Point defects in crystals that contain barium: change in volume per atom and distance to the site's neighbours

The table lists 8 point defects in crystals that contain barium with their change in volume per atom and distance to the site's neighbours. We calculate all values with PET-OMat-S+D3(BJ) in UPET.

```
crystal      crystal structure                                           defect  change in volume (%)  mean distance to neighbours (Å)
BaS                     I4/mmm  12.5% Sb, +1% biaxial strain in the (001) plane                  1.82                             3.33
BaSi2                     Pnma                       Cd-doped, cell of 24 atoms                  0.62                             2.87
BaPCl                       Cc   12.5% S, −3% biaxial strain in the (001) plane                 -0.28                             2.10
BaZrO3                  I4/mcm                                          16.7% N                  1.95                             2.18
BaSr3F8                  Pm-3m                       La-doped, cell of 24 atoms                  1.42                             2.49
BaSnP2O8                  C2/m                                           25% Si                  1.67                             1.63
Ba2Zr6BCl17               I4/m                       Se-doped, cell of 26 atoms                  0.70                             2.59
BaSrTi2O6                 P4mm                                          8.33% N                  0.38                             1.91
```

The distance to the site's neighbours neither rises nor falls in any clear way with the change in volume per atom here. BaZrO3 with 16.7% N has the largest change in volume per atom in the table, at 1.95 %. BaPCl with 12.5% S has the smallest, at -0.28 %.